We calculated the density of states near the Fermi level, density and lattice parameter a of 7 crystals of space group P4mm that contain antimony with LDA. The calculations used VASP. The table gives the results.

| crystal | DOS within 0.2 eV of the Fermi level (states/eV per atom) | density (g/cm³) | a (Å) |
|---|---|---|---|
| BaScAg2Sb4 | 0.546 | 7.389 | 4.328 |
| BaHfAg2Sb4 | 0.377 | 8.600 | 4.265 |
| BaZrAg2Sb4 | 0.371 | 7.814 | 4.260 |
| BaNbAg2Sb4 | 0.382 | 8.015 | 4.257 |
| BaTiAg2Sb4 | 0.533 | 7.627 | 4.257 |
| Co3Pd3Sb2 | 0.732 | 11.191 | 3.809 |
| Co3Ni3Sb2 | 0.860 | 10.353 | 3.637 |

The density largely runs against the lattice parameter a. Crystals with a larger lattice parameter a mostly show a lower density. An exception is BaHfAg2Sb4. Its lattice parameter a of 4.265 Å is larger than the 4.257 Å of BaTiAg2Sb4. Its density of 8.600 g/cm³ is higher than the 7.627 g/cm³ of BaTiAg2Sb4. In the series BaTiAg2Sb4 4.257 Å, BaZrAg2Sb4 4.260 Å, BaHfAg2Sb4 4.265 Å, one element moves down its group. The lattice parameter a rises at each step.